## Change in volume per atom, substitution energy and distance to the site's neighbours for a set of point defects in crystals that contain strontium

The following table gathers calculated change in volume per atom, substitution energy and distance to the site's neighbours for 13 point defects in crystals that contain strontium. The calculations were performed in the unnamed code at the r2SCAN level.

<table>
<tr><th>crystal</th><th>crystal structure</th><th>defect</th><th>change in volume (%)</th><th>substitution energy (eV)</th><th>mean distance to neighbours (Å)</th></tr>
<tr><td>SrCuO2</td><td>P4/mmm</td><td>Ga-doped, cell of 32 atoms</td><td>0.782</td><td>−1.8</td><td>1.92</td></tr>
<tr><td>Sr3Si2Sb4</td><td>C2/c</td><td>S-doped, cell of 36 atoms</td><td>−1.783</td><td>−1.2</td><td>2.23</td></tr>
<tr><td>Sr3SiO</td><td>Pnma</td><td>Sn-doped, cell of 40 atoms</td><td>0.775</td><td>−0.9</td><td>3.47</td></tr>
<tr><td>Sr2ZnSb2</td><td>Ibam</td><td>Te-doped, cell of 30 atoms</td><td>0.049</td><td>−0.6</td><td>2.95</td></tr>
<tr><td>SrNb3O6</td><td>R3m</td><td>Y-doped, cell of 70 atoms</td><td>−0.081</td><td>−0.4</td><td>2.59</td></tr>
<tr><td>SrCu4As2</td><td>R-3m</td><td>Se-doped, cell of 28 atoms</td><td>0.397</td><td>−0.1</td><td>2.51</td></tr>
<tr><td>Sr2Ti3O8</td><td>C2/m</td><td>Ta-doped, cell of 26 atoms</td><td>1.814</td><td>1.1</td><td>2.01</td></tr>
<tr><td>Sr3V2O8</td><td>R-3m</td><td>Sc-doped, cell of 52 atoms</td><td>−1.295</td><td>1.8</td><td>2.21</td></tr>
<tr><td>SrBi2O6</td><td>P-31m</td><td>S-doped, cell of 27 atoms</td><td>3.299</td><td>2.0</td><td>2.52</td></tr>
<tr><td>BaSrZr2O6</td><td>I-42m</td><td>Ta-doped, cell of 40 atoms</td><td>−0.708</td><td>2.5</td><td>2.02</td></tr>
<tr><td>Sr3MnN3</td><td>P6_3/m</td><td>B-doped, cell of 28 atoms</td><td>2.362</td><td>3.0</td><td>1.80</td></tr>
<tr><td>BaSrZrTiO6</td><td>P4_2/m</td><td>V-doped, cell of 40 atoms</td><td>−1.757</td><td>3.1</td><td>1.97</td></tr>
<tr><td>SrSc2O4</td><td>Cmcm</td><td>Bi-doped, cell of 42 atoms</td><td>2.588</td><td>7.2</td><td>2.34</td></tr>
</table>

No crystal in the table exceeds S-doped SrBi2O6 in change in volume per atom (3.299 %), and none falls below S-doped Sr3Si2Sb4 (−1.783 %). Within this table, the change in volume per atom and the substitution energy show no clear relation to one another. Consider S-doped Sr3Si2Sb4 and V-doped BaSrZrTiO6. Their changes in volume per atom are nearly equal, −1.783 % against −1.757 %, whereas their substitution energies, −1.2 eV against 3.1 eV, are not. Each defect is treated as neutral, with its energy referred to the pure elements as the source or sink of atoms.